## Computed longitudinal speed of sound and Debye temperature across crystals of space group C2/m that contain copper

Listed below are the longitudinal speed of sound and Debye temperature of 13 crystals of space group C2/m that contain copper. The numbers come from calculations with MACE-MPA-0 as the method and MACE 0.3.16 as the code.

| crystal | longitudinal speed of sound (km/s) | elastic Debye temperature (K) |
|---|---|---|
| Cs2CuAgO2 | 2.37 | 120 |
| HfCu2Se3 | 3.13 | 202 |
| Ni3Cu2Sn2 | 3.71 | 200 |
| Hf4CoCu | 3.86 | 257 |
| HfCdCu2O4 | 4.51 | 276 |
| CdCu2SnO4 | 4.74 | 307 |
| CoCu5 | 4.88 | 363 |
| Ta4Co7Cu | 5.06 | 346 |
| CoCu2 | 5.16 | 398 |
| Hf4Al6CuAu | 5.29 | 388 |
| Co2Cu | 5.36 | 417 |
| Co4CuRu | 5.86 | 475 |
| YSc2Cu3O6 | 6.18 | 403 |

As a rule, where the longitudinal speed of sound is higher, the Debye temperature is higher too. Ni3Cu2Sn2 and HfCu2Se3 go against this tendency: Ni3Cu2Sn2 has the higher longitudinal speed of sound (3.71 km/s against 3.13 km/s), yet its Debye temperature is lower, 200 K against 202 K. Splitting the table into the 6 crystals that contain cobalt and the rest gives mean Debye temperature values of 376 K and 271 K. No crystal here exceeds Co4CuRu in Debye temperature, which reaches 475 K, and none falls below Cs2CuAgO2, which comes to 120 K.